# Elastic constant C13, elastic constant C33, Young's modulus and transverse speed of sound of crystals that contain tellurium

Using vdW-DF-cx in SIESTA 5.4.2, we calculated the elastic constant C13, elastic constant C33, Young's modulus and transverse speed of sound of 8 crystals that contain tellurium, and the results are listed below.

```
crystal     structure  C13 (GPa)  C33 (GPa)  Young's modulus (GPa)  transverse speed of sound (km/s)
HgPbTe2          R-3m         42       64.3                  40.35                               1.3
In2CdTe4          I-4         20       34.6                  33.51                               1.5
GeTe              R3m         39       75.0                  92.27                               2.5
CaZnTe2          R-3m         34       86.1                  55.82                               2.0
KNaAl2Te4        I422         11       72.5                  37.17                               1.9
YPbPTe         P4/mmm         12      161.7                  91.39                               2.3
GaAgTe2         P-4m2         54       82.1                  46.70                               1.7
Al3CuP2Te2      P-4m2         53       91.3                  79.80                               2.8
```

A higher transverse speed of sound mostly comes with a higher Young's modulus in this table, though not in every case. Exceptions exist. For In2CdTe4, the transverse speed of sound is 1.5 km/s and the Young's modulus 33.51 GPa, for HgPbTe2 they are 1.3 km/s and 40.35 GPa, so the transverse speed of sound of In2CdTe4 is higher while its Young's modulus is lower. The highest Young's modulus in the table belongs to GeTe (92.27 GPa). The lowest Young's modulus belongs to In2CdTe4 (33.51 GPa).